## Calculated density, estimated Vickers hardness and transverse speed of sound of crystals that contain phosphorus

This table contains 16 crystals that contain phosphorus together with their density, estimated Vickers hardness and transverse speed of sound, each calculated with PBEsol as implemented in the unnamed plane-wave code.

```json
[
  {"crystal": "In4SbAs2P (R3m)", "density (g/cm³)": 5.452, "estimated Vickers hardness (GPa)": 3.7, "transverse speed of sound (km/s)": 2.12},
  {"crystal": "Al5As3P2 (R3m)", "density (g/cm³)": 3.204, "estimated Vickers hardness (GPa)": 6.3, "transverse speed of sound (km/s)": 3.62},
  {"crystal": "Ga4AsP3 (Amm2)", "density (g/cm³)": 4.477, "estimated Vickers hardness (GPa)": 7.6, "transverse speed of sound (km/s)": 3.36},
  {"crystal": "AlGaIn2As2P2 (Fmm2)", "density (g/cm³)": 4.661, "estimated Vickers hardness (GPa)": 5.4, "transverse speed of sound (km/s)": 2.77},
  {"crystal": "Al3Ga2InP6 (P3m1)", "density (g/cm³)": 3.414, "estimated Vickers hardness (GPa)": 6.5, "transverse speed of sound (km/s)": 3.56},
  {"crystal": "Al6Sb3AsP2 (Pmm2)", "density (g/cm³)": 3.686, "estimated Vickers hardness (GPa)": 5.2, "transverse speed of sound (km/s)": 3.06},
  {"crystal": "AlP (wurtzite)", "density (g/cm³)": 2.352, "estimated Vickers hardness (GPa)": 6.6, "transverse speed of sound (km/s)": 4.32},
  {"crystal": "Al5AsP4 (Imm2)", "density (g/cm³)": 2.650, "estimated Vickers hardness (GPa)": 6.7, "transverse speed of sound (km/s)": 4.10},
  {"crystal": "Al2Ga4As3P3 (P1)", "density (g/cm³)": 4.198, "estimated Vickers hardness (GPa)": 6.9, "transverse speed of sound (km/s)": 3.31},
  {"crystal": "Ga2SbP (I-42d)", "density (g/cm³)": 5.077, "estimated Vickers hardness (GPa)": 6.2, "transverse speed of sound (km/s)": 2.83},
  {"crystal": "Ga3P2N (Cmc2_1)", "density (g/cm³)": 4.732, "estimated Vickers hardness (GPa)": 9.6, "transverse speed of sound (km/s)": 3.66},
  {"crystal": "Al5GaAs3P3 (Cm)", "density (g/cm³)": 3.351, "estimated Vickers hardness (GPa)": 6.5, "transverse speed of sound (km/s)": 3.59},
  {"crystal": "AlIn2Sb2P (P3m1)", "density (g/cm³)": 4.978, "estimated Vickers hardness (GPa)": 3.8, "transverse speed of sound (km/s)": 2.24},
  {"crystal": "Al2B4Sb2As3P (Cm)", "density (g/cm³)": 4.669, "estimated Vickers hardness (GPa)": 10.5, "transverse speed of sound (km/s)": 3.85},
  {"crystal": "GaIn3Sb2P2 (R3m)", "density (g/cm³)": 5.276, "estimated Vickers hardness (GPa)": 4.1, "transverse speed of sound (km/s)": 2.26},
  {"crystal": "Al2Ga4P5N (C2)", "density (g/cm³)": 3.795, "estimated Vickers hardness (GPa)": 8.3, "transverse speed of sound (km/s)": 3.81}
]
```

Of the crystals in the table, In4SbAs2P has the highest density (5.452 g/cm³) and AlP the lowest density (2.352 g/cm³). Crystals with a higher transverse speed of sound tend to have a lower density, although not without exception. Compared with Al6Sb3AsP2, Ga3P2N has a higher transverse speed of sound (3.66 km/s against 3.06 km/s) and nevertheless a higher density (4.732 g/cm³ against 3.686 g/cm³). A mean density of 3.723 g/cm³ is found for the 11 crystals that contain aluminium, and one of 5.003 g/cm³ for the rest. With transverse speed of sound values of 3.66 km/s and 3.59 km/s, Ga3P2N and Al5GaAs3P3 are nearly identical in this respect, yet their density values, 4.732 g/cm³ and 3.351 g/cm³, differ clearly.